We calculated the volume per atom, shear modulus and density of 6 crystals of three elements using HSE06 as implemented in the unnamed plane-wave code. The table below collects the values.

| crystal | structure | volume per atom (Å³) | shear modulus (GPa) | density (g/cm³) |
|---|---|---|---|---|
| Ta3MoC4 | Pmmm | 10.796 | 238.1 | 13.2 |
| Ta3NbB4 | Pm-3m | 12.005 | 165.4 | 11.7 |
| WSiGe | I4mm | 14.143 | 191.2 | 11.1 |
| Al8CoNi3 | Pm-3m | 14.857 | 49.2 | 4.2 |
| NbWMo2 | F-43m | 16.006 | 117.9 | 12.2 |
| AlGaSe5 | I-4 | 25.380 | 21.9 | 4.6 |

No crystal in the table exceeded the shear modulus of Ta3MoC4, which came to 238.1 GPa, and none fell below the 21.9 GPa of AlGaSe5. Crystals with a higher shear modulus mostly had a smaller volume per atom. Not every pair followed this tendency. WSiGe had the higher shear modulus (191.2 GPa against 165.4 GPa for Ta3NbB4), yet its volume per atom was larger: 14.143 Å³ against 12.005 Å³.